Results for films that contain lead: band gap and surface energy

The band gap and surface energy of 13 films that contain lead were computed at the PBEsol level with FLEUR MaX-R8.1. The table below collects the results.

```
crystal	crystal structure	film	band gap (eV)	surface energy (J/m²)
Sc2ZnPb(110)	P4/mmm	9.8 Å	0.000	1.035
AgSnPb(110)	Fmmm	9.9 Å	0.000	0.599
Pb5TeSe4(100)	C2/m	12.6 Å	0.649	0.445
PbBi(110)	P4/mmm	9.8 Å	0.000	0.423
NaPb3(111)	Cu3Au type	16.8 Å	0.000	0.416
Pb2TeSe(11-20)	R-3m	8.9 Å	0.912	0.341
Pb2TeS(11-20)	R-3m	8.7 Å	1.054	0.332
SnPbTeSe(11-20)	R3m	8.7 Å	0.729	0.321
PbSe(001)	rock salt	9.2 Å	0.683	0.290
Sn2PbS3(11-20)	P-3m1	8.2 Å	0.868	0.270
PbTe(001)	rock salt	16.1 Å	0.770	0.247
Pb2SeS(110)	P4/mmm	12.0 Å	0.978	0.237
PbS(001)	rock salt	5.9 Å	1.547	0.176
```

As a tendency, the surface energy was lower for crystals with a larger band gap. One exception was Pb2TeS(11-20): its band gap was larger than that of PbTe(001) (1.054 eV against 0.770 eV), yet its surface energy was higher (0.332 J/m² against 0.247 J/m²). Pb2TeSe(11-20) also departed from the tendency when compared with PbSe(001). Its band gap was larger (0.912 eV against 0.683 eV), but its surface energy was higher (0.341 J/m² against 0.290 J/m²).